### Calculated Young's modulus, elastic constant C13 and elastic constant C33 of crystals of space group R3m

For 10 crystals of space group R3m, the Young's modulus, elastic constant C13 and elastic constant C33 were calculated in SevenNet 0.13.0 at the SevenNet-0+D3(BJ) level and are listed below.

\begin{tabular}{lrrr}
\hline
crystal & Young's modulus (GPa) & C13 (GPa) & C33 (GPa) \\
\hline
InS & 42.05 & 15 & 46.08 \\
MgCdTe2 & 24.66 & 30 & 53.75 \\
BiSbTeSe2 & 40.39 & 35 & 56.54 \\
BiSbTe2S & 31.81 & 39 & 60.11 \\
ScSb3Te3Se3 & 30.91 & 32 & 62.59 \\
AlGaIn2Sb4 & 34.33 & 35 & 66.59 \\
MgCdSe2 & 41.32 & 35 & 70.24 \\
MgCdS2 & 48.39 & 41 & 96.36 \\
AlIn4P5 & 72.58 & 45 & 113.68 \\
AlGa4N5 & 234.81 & 101 & 372.79 \\
\hline
\end{tabular}

Where elastic constant C33 is higher, Young's modulus is usually higher too. One exception: ScSb3Te3Se3 has the higher elastic constant C33 (62.59 GPa against 46.08 GPa for InS), yet its Young's modulus (30.91 GPa) is lower than that of InS (42.05 GPa).